The table lists formation energy, band gap, maximum zone-centre phonon frequency without LO shift and volume per atom for 14 crystals of space group R3m that contain oxygen, calculated with PBEsol in the unnamed code. Measured band gaps are usually larger than those from PBEsol.

```
crystal    formation energy (eV/atom)  band gap (eV)  max. phonon at Γ, no LO shift (cm⁻¹)  volume per atom (Å³)
Al2O3                           -2.99            4.1                                838.48                   9.1
BaMgTi2O6                       -2.96            2.5                                823.32                  12.3
MgO                             -2.64            3.4                                647.73                  11.9
CuScO2                          -2.09            0.0                                573.42                  12.3
Cr3PO7                          -1.91            0.0                               1074.67                  11.3
ZrHfCO                          -1.87            0.0                                657.86                  12.2
Mn3PO7                          -1.77            0.0                               1017.20                  11.5
AlCuO2                          -1.66            0.0                                754.50                  11.0
Hf2CO                           -1.38            0.0                                634.76                  15.0
ZnCdO2                          -1.19            0.0                                556.16                  13.8
GaCuO2                          -1.09            0.0                                551.96                  11.8
CdO                             -1.01            0.0                                442.77                  16.1
NaCoTeO                         -0.58            0.0                                367.19                  15.6
HgO                             -0.23            0.0                                298.27                  17.2
```

Volume per atom tends to be smaller where maximum zone-centre phonon frequency without LO shift is higher. Compare BaMgTi2O6 and GaCuO2. BaMgTi2O6 has a higher maximum zone-centre phonon frequency without LO shift (823.32 cm⁻¹ vs 551.96 cm⁻¹), but its volume per atom is larger: 12.3 Å³ vs 11.8 Å³. The same holds for Cr3PO7 and Al2O3, with 1074.67 cm⁻¹ and 838.48 cm⁻¹ for maximum zone-centre phonon frequency without LO shift, and 11.3 Å³ and 9.1 Å³ for volume per atom. So Cr3PO7 combines the higher maximum zone-centre phonon frequency without LO shift with the larger volume per atom. The highest maximum zone-centre phonon frequency without LO shift belongs to Cr3PO7 (1074.67 cm⁻¹), the lowest maximum zone-centre phonon frequency without LO shift to HgO (298.27 cm⁻¹).